# Table of maximum atomic spin moment and Fermi velocity: crystals of space group Pmmm

The table lists 18 crystals of space group Pmmm with their maximum atomic spin moment and Fermi velocity, all calculated with PBEsol in VASP 6.6.1. The crystal structures were relaxed beforehand with PBE, a different method from the one used for these values.

```
crystal   max. spin moment of an atom (μB)  mean Fermi velocity (×10⁵ m/s)
Ni2AuIr                                0.3                             2.0
TiCoCu2                                0.6                             3.1
Ni2PdPt                                0.8                             2.4
TiAlCoPt                               0.9                             3.1
CoPdPtRu                               1.8                             3.0
MnRu3                                  1.9                             3.9
CoNiPt2                                2.0                             3.1
CoNiPdPt                               2.0                             2.7
CoAgPdPt                               2.1                             2.5
Mn2AlGa                                2.4                             4.2
FeCoNiPt                               2.9                             3.6
Mn2HgGe                                3.0                             2.8
FeNiPdIr                               3.0                             3.1
FeNiPdPt                               3.2                             3.2
MnNi3                                  3.3                             2.0
MnFeNiPt                               3.3                             2.9
Mn2HgSn                                3.4                             3.2
MnCoPdPt                               3.5                             2.8
```

There is no clear connection here between the maximum atomic spin moment and the Fermi velocity.